This table covers 9 magnesium-doped crystals. The columns give maximum gap near the Fermi level and distance to the site's neighbours, calculated with r2SCAN using VASP 6.6.1.

<table>
<tr><th>crystal</th><th>crystal structure</th><th>defect</th><th>max. gap near the Fermi level (eV)</th><th>mean distance to neighbours (Å)</th></tr>
<tr><td>BiSb3Te5Se</td><td>–</td><td>Mg-doped, sheet, cell of 20 atoms</td><td>0.94</td><td>2.9935</td></tr>
<tr><td>LiZrAlPd</td><td>F-43m</td><td>Mg-doped, cell of 32 atoms</td><td>0.55</td><td>2.8007</td></tr>
<tr><td>BiSb3Te3S3</td><td>–</td><td>Mg-doped, sheet, cell of 20 atoms</td><td>0.86</td><td>2.8004</td></tr>
<tr><td>Li4HgP2</td><td>R-3m</td><td>Mg-doped, cell of 28 atoms</td><td>0.53</td><td>2.7047</td></tr>
<tr><td>Al2AsP</td><td>R3m</td><td>Mg-doped, cell of 28 atoms</td><td>1.79</td><td>2.5298</td></tr>
<tr><td>Al3In2AsP4</td><td>R3m</td><td>Mg-doped, cell of 40 atoms</td><td>1.63</td><td>2.4910</td></tr>
<tr><td>InN</td><td>wurtzite</td><td>Mg-doped, cell of 36 atoms</td><td>0.26</td><td>2.1032</td></tr>
<tr><td>GaAl3N4</td><td>Pm</td><td>Mg-doped, cell of 32 atoms</td><td>4.02</td><td>2.0412</td></tr>
<tr><td>InCu7O4</td><td>C2/m</td><td>Mg-doped, cell of 24 atoms</td><td>0.41</td><td>1.9280</td></tr>
</table>

The maximum gap near the Fermi level and the distance to the site's neighbours show no clear relation in this table. The mean distance to the site's neighbours is 2.1741 Å among the 3 crystals that contain indium. It is 2.6450 Å among the others. The distance to the site's neighbours ranges from 1.9280 Å for Mg-doped InCu7O4 to 2.9935 Å for Mg-doped BiSb3Te5Se.